Bromine vacancies: maximum shift of a host atom and outward shift of the neighbours

The table below lists the maximum shift of a host atom and outward shift of the neighbours of 9 bromine vacancies, calculated with PET-OMat-S in UPET 0.3.1.

```
crystal   crystal structure                                      defect  max. shift of a host atom (Å)  mean outward shift of neighbours (Å)
CsLiBr2              P4/nmm  Br vacancy (6-fold site), cell of 31 atoms                            0.5                                  0.49
LiBr               wurtzite                Br vacancy, cell of 35 atoms                            0.4                                  0.39
CdBr2                     –         Br vacancy, sheet, cell of 35 atoms                            0.3                                  0.34
KSn2Br5              I4/mcm  Br vacancy (4-fold site), cell of 31 atoms                            0.7                                  0.14
Cs2BrCl              P4/mmm                Br vacancy, cell of 31 atoms                            0.2                                  0.09
MoSBr                 F-43m                Br vacancy, cell of 23 atoms                            0.1                                  0.08
Li4BrCl3               Cmmm                Br vacancy, cell of 31 atoms                            0.1                                 -0.07
CsAlBr4                Pnma  Br vacancy (site 2 of 3), cell of 23 atoms                            0.9                                 -0.15
Ge2PBr                    –         Br vacancy, sheet, cell of 31 atoms                            0.6                                 -0.35
```

Comparing the columns for maximum shift of a host atom and outward shift of the neighbours reveals no consistent trend. Among the entries, the Br vacancy in CsLiBr2 has the largest outward shift of the neighbours, at 0.49 Å, and the Br vacancy in Ge2PBr has the smallest outward shift of the neighbours, at -0.35 Å.